Calculated elastic constant C12, elastic constant C33 and density of crystals that contain phosphorus

This table holds calculated elastic constant C12, elastic constant C33 and density for 15 crystals that contain phosphorus. The method is WC, and the program is SIESTA 5.4.2.

| crystal | structure | C12 (GPa) | C33 (GPa) | density (g/cm³) |
|---|---|---|---|---|
| Ga3CuP2Se2 | P-4m2 | 34.5 | 111 | 4.79 |
| CaCdPF | P4/nmm | 29.9 | 89 | 4.72 |
| AlInSbP | P-4m2 | 27.2 | 85 | 4.46 |
| NbP | I4_1md | 164.5 | 275 | 6.55 |
| Ga3CuP2Te2 | P-4m2 | 30.1 | 101 | 5.14 |
| Li3P | P6_3/mmc | 23.0 | 102 | 1.45 |
| CaGaCuP2 | I-4m2 | 33.3 | 119 | 4.40 |
| GaInP2 | P-4m2 | 28.9 | 109 | 4.43 |
| SrCaPCl | P4/mmm | 31.3 | 155 | 3.05 |
| ZnAlPSe | R3m | 48.5 | 140 | 3.86 |
| Ga2AsP | P3m1 | 47.6 | 169 | 4.68 |
| In4Sb3P | P-4m2 | 23.9 | 66 | 5.46 |
| SrCaPI | P4/mmm | 35.5 | 130 | 3.93 |
| SrCaPBr | P4/mmm | 32.7 | 148 | 3.57 |
| LiBeP | P4/nmm | 8.0 | 124 | 2.01 |

By and large, the crystals with the higher elastic constant C33 are also those with the higher elastic constant C12. Compare LiBeP with CaCdPF. With 124 GPa, LiBeP has the higher elastic constant C33 (against 89 GPa), yet its elastic constant C12 of 8.0 GPa is lower than the 29.9 GPa of CaCdPF. The highest elastic constant C33 belongs to NbP (275 GPa), the lowest to In4Sb3P (66 GPa). Elastic constant C33 falls at each step down the group: SrCaPCl 155 GPa, SrCaPBr 148 GPa, SrCaPI 130 GPa. The 3 entries that contain indium average 87 GPa in elastic constant C33, against 139 GPa for all other entries.